## Band gap, ionisation energy and electron affinity of single layers

The table below lists the band gap, ionisation energy and electron affinity of 12 single layers, calculated with RPBE in GPAW. All crystal structures had first been relaxed with PBEsol, and the calculations were then carried out on those structures.

```
crystal  band gap (eV)  ionisation energy (eV)  electron affinity (eV)
ZrMo2O8           3.02                   8.522                   5.502
Hf2SnS6           1.17                   6.451                   5.281
PtSnS4            1.30                   6.007                   4.705
CrGeTe3           0.28                   4.756                   4.473
CrSnTe3           0.22                   4.684                   4.462
CrSiTe3           0.44                   4.790                   4.352
Hf2SnO6           3.62                   7.862                   4.246
Mo2SeS3           1.71                   5.623                   3.914
Al3BN4            3.41                   5.220                   1.814
AlN               3.65                   5.191                   1.539
AlBN2             4.11                   5.223                   1.114
BN                4.66                   5.618                   0.955
```

In most cases, a crystal with a larger electron affinity has a smaller band gap, though this should be read as a tendency rather than a strict rule. ZrMo2O8 is one case that doesn't fit. Its electron affinity of 5.502 eV is larger than the 4.462 eV of CrSnTe3. Its band gap of 3.02 eV is larger than the 0.22 eV of CrSnTe3. Splitting the table into the 4 crystals that contain nitrogen and those that do not, we find mean values of the electron affinity of 1.355 eV and 4.617 eV respectively. The electron affinity is largest for ZrMo2O8, where it reaches 5.502 eV, and smallest for BN, where it comes to 0.955 eV.